Comparing crystals with the cubic perovskite structure that contain chlorine by band gaps

None of the numbers below were measured. The band gaps of these 8 crystals with the cubic perovskite structure that contain chlorine were calculated with r2SCAN in VASP. The average atomic mass comes from the chemical formula rather than from the calculations.

```
crystal	band gap (eV)	mean atomic mass (u)
NaCdCl3	2.58	48.35
KSrCl3	5.19	46.61
AgWCl3	0.00	79.61
HfPdCl3	0.00	78.25
RbZnCl3	2.19	51.44
TlSnCl3	0.73	85.89
ZnTlCl3	2.29	75.22
NaZnCl3	2.35	38.94
```

There is a clear tendency here for a larger band gap to come with a lower mean atomic mass. TlSnCl3 and HfPdCl3 go against this trend. TlSnCl3 has the larger band gap (0.73 eV against 0.00 eV), yet its mean atomic mass is higher, at 85.89 u against 78.25 u.